This table holds calculated minimum direct gap and formation energy for 9 crystals that contain cadmium. I ran the calculations in Quantum ESPRESSO 7.5 at the PBEsol level. I did not calculate the mean atomic mass. It follows directly from the formula of each crystal.

```
crystal      structure  minimum direct gap (eV)  mean atomic mass (u)  formation energy (eV/atom)
MgSc4CdSe8       F-43m                      0.6                    68                      -1.476
Y3AlCdS7          P6_3                      2.1                    53                      -1.654
CdHgSnSe4          I-4                      0.3                   107                      -0.351
Ta2CdO6       P4_2/mnm                      2.8                    63                      -2.531
CdZnS2           P-4m2                      1.4                    60                      -0.710
Mg2Zn2CdSe5        R3m                      1.0                    69                      -0.840
Ta2Cd2O7         Fd-3m                      2.4                    64                      -2.294
Zn2Cd3Te5          R3m                      0.7                   111                      -0.359
InCd2CuS4        I-42m                      0.2                    66                      -0.566
```

In most pairs of crystals, the one with the higher formation energy has the smaller minimum direct gap. I note CdZnS2 and MgSc4CdSe8 as one departure from the rule. The formation energy of CdZnS2 (-0.710 eV/atom) is higher than that of MgSc4CdSe8 (-1.476 eV/atom), and still its minimum direct gap, 1.4 eV, is larger than 0.6 eV. Averaged over the 3 crystals that contain selenium, the minimum direct gap is 0.6 eV. For the rest it is 1.6 eV.